Table of band gap, volume per atom and lattice parameter c for crystals of space group P4_2/mnm that contain oxygen

Below are band gap, volume per atom and lattice parameter c of 6 crystals of space group P4_2/mnm that contain oxygen. We calculated them with VASP 6.6.1 at the LDA level. Note on the mass column: these values come from the formulas, not from the calculations.

```
crystal  band gap (eV)  mean atomic mass (u)  volume per atom (Å³)  c (Å)
BeO              7.375                  12.5                  6.96   2.67
HfO2             3.866                  70.2                 12.09   3.18
MgO              3.526                  20.2                 12.03   3.25
TiO2             1.808                  26.6                 10.11   2.92
CuO              0.000                  39.8                 11.24   2.94
NbO2             0.000                  41.6                 11.44   2.87
```

- The lattice parameter c ranges from 2.67 Å for BeO to 3.25 Å for MgO.
- A larger lattice parameter c mostly goes with a larger volume per atom here.
- MgO breaks the pattern when set beside HfO2. Its lattice parameter c is larger (3.25 Å against 3.18 Å). Its volume per atom, however, is smaller (12.03 Å³ against 12.09 Å³).